The table lists the volume per atom, Fermi velocity and density of 12 crystals that contain hafnium, as calculated with r2SCAN+rVV10 in VASP. The column of mean atomic mass requires no calculation, as it is determined by the formula.

```
crystal,structure,volume per atom (Å³),mean Fermi velocity (×10⁵ m/s),mean atomic mass (u),density (g/cm³)
HfAu2,I4/mmm,18.1,3.3,190.8,17.5
HfPt,CsCl type,18.0,6.8,186.8,17.2
HfPb,CsCl type,22.9,3.4,192.8,14.0
Hf2Pd,I4/mmm,19.0,5.1,154.5,13.5
HfNi2Sn,Heusler,14.9,4.2,103.6,11.5
HfGaNi2,Heusler,13.5,3.7,91.4,11.3
ZrHf,Cmmm,22.3,3.7,134.9,10.0
ZrHfCN,P3m1,12.2,5.6,73.9,10.0
HfGeN2,P4/mmm,11.7,7.5,69.8,9.9
HfSiN2,P4/mmm,11.0,7.7,58.6,8.9
HfTe2,CdI2 type,30.9,3.6,144.6,7.8
ZrHfSi2,Pmmm,17.8,4.5,81.5,7.6
```

In most cases, the crystals with a larger volume per atom are those with a lower Fermi velocity. The tendency does not hold for every pair. For Hf2Pd, the volume per atom is larger than for HfGaNi2 (19.0 Å³ and 13.5 Å³), but the Fermi velocity is higher (5.1 ×10⁵ m/s and 3.7 ×10⁵ m/s). For HfAu2 and HfPt, the volume per atom is nearly equal (18.1 Å³ and 18.0 Å³), while the Fermi velocity differs markedly (3.3 ×10⁵ m/s and 6.8 ×10⁵ m/s).